Using PET-OMAD-S as implemented in UPET, we computed the lattice parameter c, bulk modulus and basal-plane lattice thermal conductivity at 300 K of 6 crystals of space group P6_3/mmc, and the table shows them side by side.

```
crystal    c (Å)  bulk modulus (GPa)  basal-plane lattice thermal conductivity at 300 K (W/(m K))
YAgO2    12.2689               113.8                                                        12.52
ScAgO2   12.2899               133.6                                                        14.76
YCuO2    11.2615               124.1                                                        15.95
GaAgO2   12.3602               147.6                                                        19.10
AlAgO2   12.1990               165.0                                                        42.20
AlCuO2   11.2743               179.8                                                        46.28
```

Crystals with a higher bulk modulus tend to have a higher basal-plane lattice thermal conductivity at 300 K as well. The rule does not hold for every pair. ScAgO2 has a higher bulk modulus than YCuO2 (133.6 GPa against 124.1 GPa), yet a lower basal-plane lattice thermal conductivity at 300 K (14.76 W/(m K) against 15.95 W/(m K)). Across the table, basal-plane lattice thermal conductivities at 300 K run from 12.52 W/(m K) for YAgO2 to 46.28 W/(m K) for AlCuO2.